### Calculated density and volume per atom for crystals with the fluorite structure

Below are the density and volume per atom of 15 crystals with the fluorite structure. The calculations used PBE as implemented in the unnamed plane-wave code. Unlike the other columns, the mean atomic mass is fixed by the formula alone.

| crystal | density (g/cm³) | volume per atom (Å³) | mean atomic mass (u) |
|---|---|---|---|
| ZrSi2 | 3.9 | 20.76 | 49 |
| TaRu2 | 11.9 | 17.83 | 128 |
| KTi2 | 2.8 | 27.05 | 45 |
| CsRe2 | 13.9 | 20.16 | 168 |
| WSb2 | 9.8 | 24.21 | 142 |
| EuTe2 | 6.2 | 36.13 | 136 |
| GaW2 | 13.8 | 17.56 | 146 |
| VH2 | 4.7 | 6.22 | 18 |
| MoTe2 | 7.6 | 25.46 | 117 |
| SnTe2 | 6.0 | 34.38 | 125 |
| TlI2 | 5.6 | 45.04 | 153 |
| RuS2 | 5.8 | 15.71 | 55 |
| PtSb2 | 9.9 | 24.43 | 146 |
| MnO2 | 5.3 | 9.06 | 29 |
| ZrB2 | 4.5 | 13.76 | 38 |

The density ranges from 2.8 g/cm³ for KTi2 to 13.9 g/cm³ for CsRe2. Crystals with a higher density mostly have a higher mean atomic mass as well. TaRu2 and TlI2 go against this tendency. TaRu2 has the higher density (11.9 g/cm³ against 5.6 g/cm³), yet its mean atomic mass is lower: 128 u against 153 u. Density is mean atomic mass over volume per atom. The atoms of TlI2 are heavier than those of TaRu2, but the volume per atom of 45.04 Å³ against 17.83 Å³ is larger by more, so TlI2 is less dense. Also compare VH2 with KTi2. Although the density of VH2 is higher (4.7 g/cm³ versus 2.8 g/cm³), its mean atomic mass is lower (18 u versus 45 u). The volume per atom is 27.05 Å³ for KTi2 and 6.22 Å³ for VH2. This difference more than makes up for the heavier atoms of KTi2, which is why KTi2 has the lower density.